Calculated density of states near the Fermi level, outward shift of the neighbours and defect formation energy of point defects in crystals that contain phosphorus

The table lists 10 point defects in crystals that contain phosphorus with their density of states near the Fermi level, outward shift of the neighbours and defect formation energy. All values were calculated with PBE in the unnamed code.

| crystal | crystal structure | defect | DOS within 0.4 eV of the Fermi level (states/eV per atom) | mean outward shift of neighbours (Å) | defect formation energy (eV) |
|---|---|---|---|---|---|
| Hf2Si2PI | P4mm | Hf vacancy (next to 4 P and 4 Si), cell of 23 atoms | 0.41 | −0.078 | 5.08 |
| NbPS | Immm | S-on-Nb antisite, cell of 30 atoms | 0.39 | 0.090 | 4.27 |
| Nb4AsP3 | C2 | As-on-Nb antisite (site 2 of 3), cell of 32 atoms | 0.38 | 0.059 | 4.13 |
| TaNb2P3 | P-6m2 | P vacancy (next to 6 Nb), cell of 23 atoms | 0.41 | 0.013 | 4.11 |
| AlGaPN | Pmm2 | N vacancy, cell of 31 atoms | 0.11 | 0.104 | 2.36 |
| Ga2SbP | R3m | P-on-Ga antisite (next to 1 P and 3 Sb), cell of 28 atoms | 0.16 | 0.014 | 1.65 |
| Al2Ga2AsPN2 | P2 | Ga-on-P antisite, cell of 32 atoms | 0.15 | 0.160 | 1.62 |
| Mn3P2 | C2/m | Mn vacancy (11-fold site), cell of 29 atoms | 0.86 | −0.012 | 0.26 |
| Nb4PC2S | P-6m2 | S-on-P antisite, +2.4% biaxial strain in the (0001) plane, cell of 32 atoms | 0.40 | 0.032 | −0.13 |
| MnNiP | P-62m | Mn-on-Ni antisite, cell of 27 atoms | 0.61 | −0.016 | −0.14 |

- The table shows a trend. When the density of states near the Fermi level is higher, the outward shift of the neighbours is mostly smaller.
- Among the departures from this tendency is the S-on-Nb antisite in NbPS. Its density of states near the Fermi level of 0.39 states/eV per atom exceeds the 0.16 states/eV per atom of the P-on-Ga antisite in Ga2SbP, whereas its outward shift of the neighbours (0.090 Å) is larger than the 0.014 Å found for the P-on-Ga antisite in Ga2SbP.
- Of all crystals here, the Mn vacancy in Mn3P2 has the highest density of states near the Fermi level. Its value is 0.86 states/eV per atom. The lowest density of states near the Fermi level belongs to the N vacancy in AlGaPN, with 0.11 states/eV per atom.
- The density of states near the Fermi level averages 0.14 states/eV per atom over the 3 crystals that contain gallium. Over the other crystals it averages 0.49 states/eV per atom.